For 17 crystals of four elements the table gives formation energy, density and volume per atom. The numbers were calculated with PBEsol, run in Quantum ESPRESSO. Mean atomic mass is read off the composition, so it is not a result of the runs.

```
crystal        structure  formation energy (eV/atom)  mean atomic mass (u)  density (g/cm³)  volume per atom (Å³)
HgSiSbAs      I2_12_12_1                       0.094                106.34              6.6                  26.8
AlGa2Sb2As         I-4m2                       0.017                 80.81              6.3                  21.3
Ga2In4Sb3As3        P3m1                      -0.110                 99.06              5.6                  29.5
AgSbTeSe             R3m                      -0.122                109.05              7.3                  24.8
Zn2Cd4Te3Se3          Cm                      -0.457                100.01              5.7                  29.0
MgCdAsI              R3m                      -0.471                 84.63              4.4                  32.3
TiCuPtRu            Pmmm                      -0.490                101.89             12.5                  13.5
YGa4InN6            P3m1                      -0.563                 47.22              6.0                  13.0
TiVWSi6               P2                      -0.567                 50.13              6.3                  13.2
NaIn3Ag2S6          C2/m                      -0.573                 64.63              5.5                  19.6
ZrTiPd2Sn2         P-4m2                      -0.727                 98.23              8.1                  20.1
Ta3CrMo2N6          P3m1                      -0.883                 72.57             12.2                   9.9
YScAl2N4            Cmmm                      -1.354                 30.48              4.6                  10.9
RhWMo2O8            Cmm2                      -1.754                 50.55              7.7                  10.9
Ba3NbRhO7           I4mm                      -2.487                 59.98              6.8                  14.6
Ti2NbWO8              Pm                      -2.696                 41.71              6.4                  10.9
ScZn2Al3O8          R-3m                      -2.743                 27.48              4.5                  10.0
```

On the whole, the crystals with a larger volume per atom are also the ones with a higher formation energy. Compare MgCdAsI and AlGa2Sb2As. The volume per atom of MgCdAsI is larger (32.3 Å³ against 21.3 Å³), but its formation energy is lower (-0.471 eV/atom against 0.017 eV/atom). Split the table: the 4 crystals that contain arsenic average 27.5 Å³ in volume per atom, the remaining ones 15.4 Å³.